# Net spin moment per atom and volume per atom for crystals that contain manganese

The table below lists 10 crystals that contain manganese with their net spin moment per atom and volume per atom. All values were calculated with PBE in VASP.

```
crystal          structure  net moment per atom (μB)  volume per atom (Å³)
Mn9Ru3ReB         P6_3/mmc                      1.94                 13.76
MnAgSi        half-Heusler                      1.34                 18.07
Mn2Al2Ga              P4/m                      0.96                 13.74
MnAlNi6             P4/mmm                      0.66                 11.33
MnCu2SnTe4           I-42m                      0.58                 29.85
Hf9Mn4P           P6_3/mmc                      0.19                 18.13
LiMnP2              P2_1/c                      0.00                 13.41
Nb4Mn2Si3Ge2          Ibam                      0.00                 15.01
LaMn4C                Amm2                      0.00                 14.04
Ca3MnAl2Si3       P6_3/mmc                      0.00                 22.24
```

Compare MnAgSi and Hf9Mn4P. Their volume per atom is close (18.07 Å³ versus 18.13 Å³), while their net spin moment per atom is not (1.34 μB versus 0.19 μB). Sorting by volume per atom does not bring any clear order into net spin moment per atom for this set.